### Crystals of space group Amm2: formation energy, Debye temperature and volume per atom

The table below lists the formation energy, Debye temperature and volume per atom of 14 crystals of space group Amm2, as calculated with PBEsol in the unnamed code.

| crystal | formation energy (eV/atom) | elastic Debye temperature (K) | volume per atom (Å³) |
|---|---|---|---|
| GaIn3P4 | -0.2358 | 318.5 | 24.02 |
| Al2Ga2SbAs3 | -0.2798 | 320.9 | 24.23 |
| VWSi2Ge2 | -0.2927 | 568.8 | 13.79 |
| TiNbGe2 | -0.4108 | 324.1 | 16.19 |
| Al3NiCuRh | -0.4978 | 421.1 | 13.00 |
| NbW2CN2 | -0.5438 | 630.2 | 10.36 |
| Ti2Pd3MoGe3 | -0.5659 | 397.4 | 15.12 |
| Ta2WN3 | -0.9853 | 564.7 | 10.42 |
| Zr2TeSe | -1.1393 | 362.2 | 21.26 |
| TiTaNbN3 | -1.4022 | 703.7 | 10.28 |
| Hf3Ta5N8 | -1.4520 | 539.8 | 10.76 |
| ScVPb2O6 | -2.2321 | 305.8 | 13.42 |
| ScNbPb2O6 | -2.3502 | 346.5 | 13.71 |
| ScTaPb2O6 | -2.4088 | 338.2 | 13.60 |

The highest Debye temperature in the table is found for TiTaNbN3 (703.7 K), the lowest for ScVPb2O6 (305.8 K). As a rule, the crystals with the larger volume per atom are those with the lower Debye temperature. This does not hold for Zr2TeSe and ScVPb2O6. The volume per atom of Zr2TeSe is larger (21.26 Å³ against 13.42 Å³), but its Debye temperature is higher (362.2 K against 305.8 K). The mean Debye temperature is 609.6 K among the 4 crystals that contain nitrogen and 370.4 K among those that do not. The volume per atom is nearly the same for VWSi2Ge2 and ScTaPb2O6, at 13.79 Å³ and 13.60 Å³. Their Debye temperature, however, is 568.8 K and 338.2 K.